# Density of states near the Fermi level, mean nearest-neighbour distance and work function for a set of films with (110) faces that contain rhodium

The table below lists the density of states near the Fermi level, mean nearest-neighbour distance and work function of 15 films with (110) faces that contain rhodium. I calculate all values with PBEsol in VASP.

```
crystal	crystal structure	film	DOS within 0.2 eV of the Fermi level (states/eV per atom)	mean nearest-neighbour distance (Å)	work function (eV)
Co4Rh(110)	I4/m	7.9 Å	1.288	2.385	4.31
Al3NiPtRh(110)	P4mm	6.2 Å	0.473	2.506	4.89
FeRh(110)	–	8 Å, Fe at the surface	0.879	2.527	4.94
Al2RhIr(110)	P4/mmm	8.4 Å	0.432	2.534	5.04
LiAl2Rh(110)	Heusler	10.6 Å	0.420	2.538	4.34
Hf2VRh(110)	P4/mmm	4.5 Å	1.154	2.573	3.90
Rh(110)	fcc	6.7 Å	1.822	2.573	4.65
MgRh(110)	CsCl type	6.5 Å	0.995	2.627	4.42
AgPdRh2(110)	–	8 Å, Ag at the surface	1.657	2.636	5.05
Mg5Rh3Ir2(110)	–	11 Å, Ir at the surface	0.962	2.641	4.41
PdRh(110)	P4/mmm	9.6 Å	1.821	2.650	5.20
Mg5Au2Rh3(110)	–	11 Å, Au at the surface	0.441	2.654	4.18
PdPtRh2(110)	–	8 Å, Pt at the surface	1.944	2.659	5.53
NbRh(110)	P4/mmm	6.0 Å	1.054	2.713	4.52
YRh(110)	CsCl type	19.1 Å	0.613	2.880	3.64
```

Between the mean nearest-neighbour distance and the density of states near the Fermi level, this table shows no clear relation. Nearly the same mean nearest-neighbour distance, 2.641 Å for Mg5Rh3Ir2(110) and 2.659 Å for PdPtRh2(110), comes here with clearly different values of density of states near the Fermi level: 0.962 states/eV per atom and 1.944 states/eV per atom.